### Volume per atom, band gap on the k-point mesh and net spin moment per atom of crystals that contain vanadium

Calculated values only: volume per atom, band gap on the k-point mesh and net spin moment per atom of 10 crystals that contain vanadium, obtained with VASP 6.6.1 at the PBE+U level. Zero stands for any gap under 0.1 eV.

| crystal | structure | volume per atom (Å³) | gap on the k-point mesh (eV) | net moment per atom (μB) |
|---|---|---|---|---|
| V3Tl2NiO8 | R-3m | 12.9 | 0.00 | 0.538 |
| CaVCu2F8 | I-4 | 12.3 | 0.00 | 0.083 |
| KV4Mn3O12 | P1 | 10.7 | 0.00 | 0.900 |
| SrV2MnO8 | P2_1/m | 14.4 | 0.92 | 0.250 |
| CaLuVO4 | Aem2 | 12.4 | 1.87 | 0.286 |
| VSeO4F | C2/c | 13.8 | 1.97 | 0.286 |
| NbVZn2O7 | Ima2 | 12.9 | 1.99 | 0.000 |
| LiVTl2F6 | C2/c | 15.5 | 2.46 | 0.000 |
| Cs2KVF6 | R-3m | 19.7 | 2.62 | 0.200 |
| KVF6 | P4_2/mcm | 16.8 | 3.26 | 0.000 |

Crystals with a larger net spin moment per atom mostly have a smaller band gap on the k-point mesh, though not in every case. Compare VSeO4F with CaVCu2F8. The net spin moment per atom of VSeO4F is 0.286 μB, that of CaVCu2F8 0.083 μB, and yet the band gap on the k-point mesh of VSeO4F (1.97 eV) is larger than that of CaVCu2F8 (0.00 eV). Averaged over the 6 crystals that contain oxygen, the net spin moment per atom is 0.377 μB, against 0.071 μB for the rest.